## Table of energy of the first bright exciton, exciton binding energy and refractive index at 589 nm with excitons, crystals that contain calcium

This table holds calculated energy of the first bright exciton, exciton binding energy and refractive index at 589 nm with excitons for 16 crystals that contain calcium. The calculations used HSE06+BSE as implemented in VASP 6.6.1. The structures used here were first relaxed with r2SCAN. Mean atomic mass is taken from the formula, not from the calculations.

| crystal | mean atomic mass (u) | first bright exciton (eV) | binding energy of the lowest direct exciton (eV) | refractive index at 589 nm, with excitons |
|---|---|---|---|---|
| Ca4ClF7 (Pm) | 27 | 6.42 | 1.1 | 1.599 |
| CaF2 (P-62m) | 26 | 7.97 | 1.4 | 1.618 |
| Ca3PbF8 (Pm-3m) | 40 | 5.64 | 1.4 | 1.683 |
| Ca4Cl5F3 (Pm) | 33 | 5.69 | 0.9 | 1.815 |
| CaPbF4 (P4/mmm) | 54 | 4.91 | 1.1 | 1.819 |
| CaCl2 (Pbcn) | 37 | 6.00 | 1.2 | 1.835 |
| CaCl2 (Pnnm) | 37 | 5.82 | 1.3 | 1.852 |
| Ca3MgO4 (Pmmm) | 26 | 5.06 | 0.6 | 1.919 |
| CaPb3F8 (Pm-3m) | 68 | 4.79 | 1.0 | 1.945 |
| Ca2Nb2O7 (C2/m) | 34 | 4.35 | 1.6 | 1.976 |
| CaWO4 (I4_1/a) | 48 | 4.56 | 1.4 | 2.035 |
| CaO (rock salt) | 28 | 5.14 | 0.5 | 2.043 |
| CaMoO4 (I4_1/a) | 33 | 3.81 | 1.4 | 2.071 |
| CaTiO3 (R-3) | 27 | 4.48 | 1.0 | 2.197 |
| SrCaTi2O6 (R3) | 32 | 4.36 | 1.1 | 2.198 |
| CaSiN2 (I-42d) | 24 | 5.07 | 0.5 | 2.260 |

A higher energy of the first bright exciton mostly goes with a lower refractive index at 589 nm with excitons in this table. CaSiN2 has a higher energy of the first bright exciton than Ca2Nb2O7 (5.07 eV against 4.35 eV). Its refractive index at 589 nm with excitons is nevertheless higher: 2.260 against 1.976.